**Formation energy, density and density of states near the Fermi level in a set of crystals of space group R3m**

The following table contains calculated values: the formation energy, density and density of states near the Fermi level of 11 crystals of space group R3m, obtained with PBEsol in the unnamed plane-wave code.

| crystal | formation energy (eV/atom) | density (g/cm³) | DOS within 0.2 eV of the Fermi level (states/eV per atom) |
|---|---|---|---|
| Ge9C | 0.28 | 5.35 | 0.08 |
| In2AsN | 0.14 | 6.23 | 0.19 |
| In4BSb3As2 | 0.12 | 5.72 | 0.09 |
| InBSbN | 0.09 | 6.35 | 0.13 |
| Sc2Al2GeC2 | 0.06 | 3.51 | 0.53 |
| CaB3C3 | 0.04 | 2.60 | 0.35 |
| ZnAu2Sn2Pb | -0.12 | 10.56 | 0.38 |
| ZrHfWMo3 | -0.14 | 11.55 | 0.51 |
| Hf2Nb2VC5 | -0.74 | 9.86 | 0.36 |
| TiMoN2 | -0.89 | 6.07 | 0.54 |
| HfTi3CN3 | -1.66 | 7.80 | 0.34 |

The density of states near the Fermi level ranges from 0.08 states/eV per atom for Ge9C to 0.54 states/eV per atom for TiMoN2. The formation energy and the density of states near the Fermi level tend to move in opposite directions: where the formation energy is higher, the density of states near the Fermi level is usually lower. Not every pair follows this pattern. For Sc2Al2GeC2 the formation energy is 0.06 eV/atom and for HfTi3CN3 it is -1.66 eV/atom, so Sc2Al2GeC2 has the higher formation energy, yet the density of states near the Fermi level of Sc2Al2GeC2, 0.53 states/eV per atom, is higher than the 0.34 states/eV per atom of HfTi3CN3. For the 3 crystals that contain indium, the density of states near the Fermi level averages 0.14 states/eV per atom, against 0.39 states/eV per atom for the other crystals.